Table 1 gives calculated values of formation energy, mean nearest-neighbour distance and density for 10 crystals that contain niobium. The calculations used r2SCAN and were run in VASP. The mean atomic mass is not a calculated result. It follows directly from the chemical formula.

| crystal | structure | formation energy (eV/atom) | mean nearest-neighbour distance (Å) | density (g/cm³) | mean atomic mass (u) |
|---|---|---|---|---|---|
| Zr3NbO8 | Pmmm | -3.441 | 2.18 | 6.33 | 41.21 |
| NaNb2AgO6 | R3 | -2.463 | 1.99 | 5.65 | 41.27 |
| K2NbBiO6 | Pmm2 | -2.025 | 2.15 | 5.72 | 47.61 |
| ZrHf3Nb4N8 | P-6m2 | -1.620 | 2.22 | 10.36 | 69.40 |
| Nb5N6 | P6_3/mcm | -1.338 | 2.15 | 7.45 | 49.87 |
| HfNb2CN2 | P3m1 | -1.252 | 2.22 | 9.98 | 67.39 |
| Nb3MoN4 | Pm-3m | -0.785 | 2.21 | 8.27 | 53.84 |
| Ta2NbAl9 | C2/m | -0.413 | 2.71 | 6.17 | 58.14 |
| NbPt2Mo5 | P-4m2 | -0.173 | 2.58 | 12.64 | 120.35 |
| Ta3NbW4 | Pmmm | -0.072 | 2.78 | 16.86 | 171.39 |

Across the table, the formation energy is highest for Ta3NbW4 and lowest for Zr3NbO8. The two values are -0.072 eV/atom and -3.441 eV/atom. Crystals with a higher mean atomic mass tend to have a higher formation energy. The trend does not hold for ZrHf3Nb4N8 relative to Nb3MoN4. The mean atomic mass is higher for ZrHf3Nb4N8 (69.40 u) than for Nb3MoN4 (53.84 u). The formation energy of ZrHf3Nb4N8 (-1.620 eV/atom) is nonetheless lower than that of Nb3MoN4 (-0.785 eV/atom). Averaged over the 3 crystals that contain oxygen, the formation energy is -2.643 eV/atom. For the rest of the table the mean is -0.808 eV/atom.